For 16 crystals that contain bromine, we calculated band gaps with WC, using FLEUR. The results are given in the following table. Before these calculations, all structures were relaxed with r2SCAN. The mean atomic mass listed in the table is not a calculated result. It follows directly from the chemical formula.

| crystal | structure | mean atomic mass (u) | band gap (eV) |
|---|---|---|---|
| Li3BrO | Pm-3m | 23 | 4.33 |
| Sc3C2Br | P-3m1 | 40 | 0.52 |
| Mg2PBr | P-6m2 | 40 | 0.78 |
| LiBr | rock salt | 43 | 4.79 |
| Zn2PBr | P-6m2 | 60 | 0.00 |
| Ca3AsBr3 | Pm-3m | 62 | 1.58 |
| TaBrO2 | P4/mmm | 73 | 1.28 |
| Cs2SnBr3Cl3 | R3m | 81 | 1.85 |
| Cs2Cd2Br3Cl3 | R-3m | 84 | 0.89 |
| K2PtBr4 | P4/mmm | 85 | 1.41 |
| Cs2AgAsBr6 | Fm-3m | 93 | 0.67 |
| CsSnBr3 | cubic perovskite | 98 | 0.43 |
| Cs2AgBiBr6 | Fm-3m | 106 | 1.18 |
| CsGeI2Br | P4/mmm | 108 | 0.48 |
| CsPbBr3 | Pnma | 116 | 2.78 |
| CsSnI2Br | Pmmm | 117 | 1.49 |

Among these crystals, LiBr has the largest band gap (4.79 eV), while Zn2PBr has the smallest (0.00 eV). For these crystals, knowing the band gap says little about the mean atomic mass.

Band gaps calculated with WC are usually smaller than measured ones.